**A comparison of mean nearest-neighbour distance, effective hole mass and effective electron mass in crystals of space group P4mm that contain oxygen**

Listed below are the mean nearest-neighbour distance, effective hole mass and effective electron mass of 6 crystals of space group P4mm that contain oxygen, as obtained from calculations at the PBE+D3(BJ) level with the unnamed plane-wave code.

```
crystal	mean nearest-neighbour distance (Å)	hole mass (mₑ)	electron mass (mₑ)
LiBiO2	2.0506	0.732	0.50
Zn3Pb5O8	2.2000	0.743	0.39
CdSnO2	2.2167	0.754	0.37
LaBiI2O2	2.7199	0.760	0.23
ZnSnO2	2.0711	0.854	0.47
Mg3Sn5O8	2.1355	1.378	0.55
```

Among the crystals in the table, LaBiI2O2 has the largest mean nearest-neighbour distance, at 2.7199 Å, and LiBiO2 has the smallest mean nearest-neighbour distance, at 2.0506 Å. An inverse relation between mean nearest-neighbour distance and effective electron mass is apparent. Crystals whose mean nearest-neighbour distance is larger generally have a smaller effective electron mass, though not in every case. Mg3Sn5O8 and LiBiO2 go against this tendency. Mg3Sn5O8 has the larger mean nearest-neighbour distance of the two (2.1355 Å against 2.0506 Å). Yet its effective electron mass is larger: 0.55 mₑ against 0.50 mₑ.